**Density and mean nearest-neighbour distance for a set of crystals of space group Pmn2_1**

The following table collects calculated values of the density and mean nearest-neighbour distance for 10 crystals of space group Pmn2_1. Each value was obtained with LDA, as implemented in VASP.

```json
[
  {"crystal": "HfTi3Si4", "density (g/cm³)": 6.1, "mean nearest-neighbour distance (Å)": 2.476},
  {"crystal": "NiRuSi2", "density (g/cm³)": 7.2, "mean nearest-neighbour distance (Å)": 2.318},
  {"crystal": "AlGaInAs3", "density (g/cm³)": 5.1, "mean nearest-neighbour distance (Å)": 2.459},
  {"crystal": "ZrTiSn2", "density (g/cm³)": 7.6, "mean nearest-neighbour distance (Å)": 2.777},
  {"crystal": "HgCdSe2", "density (g/cm³)": 7.0, "mean nearest-neighbour distance (Å)": 2.616},
  {"crystal": "PdPtGe2", "density (g/cm³)": 11.7, "mean nearest-neighbour distance (Å)": 2.472},
  {"crystal": "CoNiSi2", "density (g/cm³)": 6.3, "mean nearest-neighbour distance (Å)": 2.239},
  {"crystal": "InNi2As", "density (g/cm³)": 8.9, "mean nearest-neighbour distance (Å)": 2.385},
  {"crystal": "Zr2Ni2SiGe", "density (g/cm³)": 7.6, "mean nearest-neighbour distance (Å)": 2.462},
  {"crystal": "GaAlAs2", "density (g/cm³)": 4.6, "mean nearest-neighbour distance (Å)": 2.433}
]
```

The density does not follow the mean nearest-neighbour distance in any evident way. The density ranges from 4.6 g/cm³ for GaAlAs2 to 11.7 g/cm³ for PdPtGe2. With mean nearest-neighbour distances of 2.459 Å and 2.472 Å, AlGaInAs3 and PdPtGe2 are close in mean nearest-neighbour distance. In density they are far apart, at 5.1 g/cm³ and 11.7 g/cm³. LDA usually gives volumes slightly smaller than measured ones. The calculated densities are therefore slightly too high.